For 12 crystals that contain hafnium, I give the transverse speed of sound, bulk modulus and density below. These are calculated values, obtained with RPBE as implemented in SIESTA 5.4.2.

| crystal | transverse speed of sound (km/s) | bulk modulus (GPa) | density (g/cm³) |
|---|---|---|---|
| HfNbC2 (P4/mmm) | 4.3 | 262 | 10.162 |
| HfMoN2 (P-3m1) | 4.0 | 268 | 11.186 |
| BaSrHfTiO6 (F-43m) | 3.8 | 150 | 6.550 |
| HfN (rock salt) | 3.4 | 262 | 13.337 |
| HfN (WC type) | 3.2 | 229 | 12.950 |
| Ba2Hf2S3O3 (Fmmm) | 3.2 | 100 | 6.345 |
| HfN (NiAs type) | 3.1 | 234 | 12.836 |
| HfN (zinc blende) | 2.8 | 190 | 10.600 |
| HfNbCl6 (Fm-3m) | 2.8 | 52 | 3.321 |
| Hf2SN2 (P6_3/mmc) | 2.7 | 165 | 9.465 |
| HfAs (rock salt) | 2.3 | 121 | 10.166 |
| HfN (wurtzite) | 2.1 | 180 | 10.556 |

Crystals with a higher bulk modulus mostly have a higher density as well, though not in every case. Compare HfNbC2 with HfN (zinc blende): HfNbC2 has the higher bulk modulus (262 GPa versus 190 GPa), but a density (10.162 g/cm³) that is lower than that of HfN (zinc blende) (10.600 g/cm³).

The tendency also fails for HfMoN2 and HfN (WC type). I get 268 GPa and 229 GPa for the bulk modulus, so HfMoN2 has the higher bulk modulus, but I get 11.186 g/cm³ and 12.950 g/cm³ for the density, so its density is lower. The highest bulk modulus in the table belongs to HfMoN2, at 268 GPa, and the lowest to HfNbCl6, at 52 GPa. For the 7 entries that contain nitrogen, the mean bulk modulus comes to 218 GPa. For the others it is 137 GPa.